The table below covers 11 point defects in crystals that contain indium. The change in volume per atom and distance to the site's neighbours in it were calculated with PBE+D3(BJ), using Quantum ESPRESSO.

```
crystal      crystal structure                                            defect  change in volume (%)  mean distance to neighbours (Å)
GaInTeSe                   R3m  25% Hg, −2.4% biaxial strain in the (0001) plane                 -2.81                             2.66
In8Te3Se3S2               P3m1                                          12.5% Si                 -1.87                             2.52
InTe                  P6_3/mmc                        As-doped, cell of 32 atoms                 -1.72                             2.64
GaIn3Se3S                 P3m1                        Zn-doped, cell of 32 atoms                 -1.07                             2.48
In2BiF                  P4/nmm                                            25% Se                 -0.90                             2.91
In2SeS                   P-6m2                        As-doped, cell of 32 atoms                  0.35                             2.60
Ga3InSe2S2                P3m1                                            25% Br                  0.42                             2.76
In3Ag7                    P3m1                                          16.7% Sn                  0.44                             3.02
GaInSe2                    R3m                        Sb-doped, cell of 28 atoms                  0.74                             2.76
Ga2In2TeSe3               P3m1                                            25% Ge                  1.27                             2.58
GaInSeS                   P3m1                                          12.5% Sb                  2.37                             2.61
```

For change in volume per atom, the two ends are GaInSeS with 12.5% Sb at 2.37 % and GaInTeSe with 25% Hg at -2.81 %. Knowing the distance to the site's neighbours of a crystal in this table doesn't really tell you much about its change in volume per atom.